## Estimated Vickers hardness and density of crystals that contain phosphorus

The table lists the estimated Vickers hardness and density of 7 crystals that contain phosphorus. All values were calculated with PET-MAD-S 1.6+D3(BJ) in UPET 0.3.1.

\begin{tabular}{lrr}
\hline
crystal & estimated Vickers hardness (GPa) & density (g/cm³) \\
\hline
Ga6In6Sb9As2P (P1) & 4.04 & 5.6 \\
GaIn4Sb4P (Cm) & 3.57 & 5.6 \\
In6Sb2As3P (Pmm2) & 3.68 & 5.6 \\
In2SbP (R3m) & 3.58 & 5.4 \\
Ga4SbAsP2 (I-4) & 6.42 & 5.0 \\
Al6SbAs4P (C222) & 5.89 & 3.7 \\
Al2BAsP2 (P3m1) & 8.70 & 3.1 \\
\hline
\end{tabular}

The 4 crystals that contain indium have a mean density of 5.5 g/cm³, the rest one of 3.9 g/cm³. The estimated Vickers hardness mostly goes down as the density goes up. Ga6In6Sb9As2P and In2SbP run the other way. The density of Ga6In6Sb9As2P, at 5.6 g/cm³, is higher than the 5.4 g/cm³ of In2SbP, yet the estimated Vickers hardness of Ga6In6Sb9As2P is higher, at 4.04 GPa against 3.58 GPa.